**Minimum direct gap, elastic constant C11 and Young's modulus of crystals with the half-Heusler structure**

Each row is one of 10 crystals with the half-Heusler structure. The columns give minimum direct gap, elastic constant C11 and Young's modulus. Every value was calculated with r2SCAN, using VASP.

```
crystal  minimum direct gap (eV)  C11 (GPa)  Young's modulus (GPa)
YPdSb                       1.16      154.5                    123
ScPdSb                      1.26      161.3                    132
YPtSb                       0.44      177.8                    136
YNiSb                       1.31      204.0                    151
NbFeBi                      1.52      298.9                    166
ZrPtGe                      2.16      225.1                    175
VFeSb                       1.23      314.4                    183
HfPtSi                      2.49      251.6                    196
ZrNF                        4.25      453.6                    205
HfNF                        4.69      502.1                    254
```

HfNF has the highest elastic constant C11 in the table: 502.1 GPa. YPdSb has the lowest: 154.5 GPa. The trend is positive. A higher elastic constant C11 usually comes with a higher Young's modulus. The trend fails for NbFeBi and ZrPtGe. By elastic constant C11, NbFeBi is ahead: 298.9 GPa against 225.1 GPa. By Young's modulus, the result is lower for NbFeBi: 166 GPa against 175 GPa. The 5 crystals that contain antimony have a mean elastic constant C11 of 202.4 GPa. The others average 346.3 GPa. Along YNiSb 204.0 GPa, YPdSb 154.5 GPa, YPtSb 177.8 GPa, one element moves down a group. The elastic constant C11 neither rises nor falls all the way.